The calculations used PBEsol as implemented in Quantum ESPRESSO. They were carried out for 10 gallium-doped crystals that contain oxygen. The table gives the resulting maximum atomic spin moment and maximum gap near the Fermi level.

| crystal | crystal structure | defect | max. spin moment of an atom (μB) | max. gap near the Fermi level (eV) |
|---|---|---|---|---|
| Ti2MnNiO6 | R3 | Ga-doped, cell of 40 atoms | 3.8 | 0.54 |
| Sr2MnO4 | I4/mmm | Ga-doped, cell of 28 atoms | 2.3 | 0.72 |
| MnCO3 | R-3c | Ga-doped, cell of 40 atoms | 4.1 | 0.81 |
| MgCdSn2O6 | R3 | Ga-doped, cell of 40 atoms | 0.1 | 1.74 |
| MgZnSiO4 | Cm | Ga-doped, cell of 28 atoms | 0.4 | 2.22 |
| Zn2SiO4 | I-42d | Ga-doped, cell of 28 atoms | 0.1 | 2.45 |
| GeC3O8 | C2 | Ga-doped, cell of 24 atoms | 0.1 | 4.22 |
| SiGeO4 | C222_1 | Ga-doped, cell of 24 atoms | 0.1 | 4.23 |
| ZrSiO4 | F-43m | Ga-doped, cell of 24 atoms | 0.1 | 4.88 |
| SiO2 | P2_12_12_1 | Ga-doped, cell of 24 atoms | 0.1 | 5.20 |

In most pairs of crystals, the one with the larger maximum atomic spin moment has the smaller maximum gap near the Fermi level. An exception appears with Ga-doped MnCO3 and Ga-doped Ti2MnNiO6. With 4.1 μB, Ga-doped MnCO3 has the larger maximum atomic spin moment, while Ga-doped Ti2MnNiO6 has 3.8 μB. The maximum gap near the Fermi level of Ga-doped MnCO3, 0.81 eV, is larger than the 0.54 eV of Ga-doped Ti2MnNiO6. Split the table into the 3 crystals that contain manganese and the others. The mean maximum gap near the Fermi level is 0.69 eV in the first group. It is 3.56 eV in the second.